Calculated mean nearest-neighbour distance and band gap of crystals that contain oxygen

For 9 crystals that contain oxygen, the mean nearest-neighbour distance and band gap were calculated in VASP 6.6.1 at the r2SCAN level and are listed in the table.

| crystal | mean nearest-neighbour distance (Å) | band gap (eV) |
|---|---|---|
| LaCrTeO6 (P-31c) | 1.9934 | 2.54 |
| ZrSi2SnO8 (Pmmm) | 1.8812 | 1.97 |
| BaSr2Ge3O9 (P4/mmm) | 2.0721 | 0.48 |
| Hf3SiO8 (P-43m) | 1.8918 | 4.83 |
| Ta2CoO6 (P4_2/mnm) | 1.9926 | 1.58 |
| BaAl2SnO6 (I-42m) | 2.0187 | 1.38 |
| Zr5Sn3O (P6_3/mcm) | 2.6988 | 0.00 |
| HfSnO4 (Pmn2_1) | 2.0672 | 3.05 |
| NaBO2 (P2_1/c) | 1.5817 | 4.86 |

Zr5Sn3O has the largest mean nearest-neighbour distance, at 2.6988 Å. NaBO2 has the smallest, at 1.5817 Å. Sorting by band gap roughly reverses the order by mean nearest-neighbour distance: a larger band gap mostly goes with a smaller mean nearest-neighbour distance. An exception appears with HfSnO4, whose band gap of 3.05 eV exceeds that of Ta2CoO6 (1.58 eV). Its mean nearest-neighbour distance, 2.0672 Å, is nevertheless larger than that of Ta2CoO6, 1.9926 Å.